### Maximum atomic spin moment and degree of spin polarisation near the Fermi level across crystals of space group Pmmm

Let's look at 8 crystals of space group Pmmm. We use CP2K 2026.2 with PBE to calculate their maximum atomic spin moment and degree of spin polarisation near the Fermi level, and the table sums them up. The formula alone fixes the mean atomic mass, so that column needs no calculation.

| crystal | max. spin moment of an atom (μB) | degree of spin polarisation (%) | mean atomic mass (u) |
|---|---|---|---|
| SrFeSO | 3.05 | 69 | 47.88 |
| Fe2CoCu | 2.71 | 62 | 58.54 |
| HfVGa4 | 1.18 | 11 | 84.72 |
| FeCoNiPt | 3.02 | 55 | 92.14 |
| SrMnSO | 4.01 | 37 | 47.65 |
| SrCoSO | 1.92 | 78 | 48.65 |
| NbCr3C4 | 2.16 | 53 | 37.12 |
| TiCdH3F3 | 0.43 | 74 | 27.54 |

If we plot maximum atomic spin moment against degree of spin polarisation near the Fermi level for these crystals, we get no clear pattern. Of all these crystals, HfVGa4 shows the lowest degree of spin polarisation near the Fermi level at 11 %, while SrCoSO reaches 78 %, the highest degree of spin polarisation near the Fermi level here.